**Calculated surface energy and work function for films with (111) faces**

Computed values of the surface energy and work function are given for 8 films with (111) faces. We used PBEsol within VASP.

\begin{tabular}{lrrrr}
\hline
crystal & crystal structure & film & surface energy (J/m²) & work function (eV) \\
\hline
NiW3(111) & Cu3Au type & 4.5 Å & 3.06 & 4.786 \\
Fe3Ni(111) & Cu3Au type & 4.0 Å & 2.51 & 4.927 \\
Co(111) & fcc & 16.1 Å & 2.48 & 5.172 \\
LuGa3(111) & Cu3Au type & 9.6 Å & 1.12 & 4.153 \\
ZnAu3(111) & Cu3Au type & 4.6 Å & 0.89 & 4.959 \\
La3Mg(111) & Cu3Au type & 14.5 Å & 0.85 & 3.165 \\
LaH2(111) & fluorite & 9.7 Å & 0.71 & 2.681 \\
Cs2GeI6(111) & Fm-3m & 13.1 Å & 0.07 & 5.479 \\
\hline
\end{tabular}

Cs2GeI6(111) has the largest work function in the table, at 5.479 eV. LaH2(111) has the smallest, at 2.681 eV. The work function and the surface energy show no clear relation in this table. A similar work function does not imply a similar surface energy here. Fe3Ni(111) and ZnAu3(111) have work functions of 4.927 eV and 4.959 eV but surface energies of 2.51 J/m² and 0.89 J/m².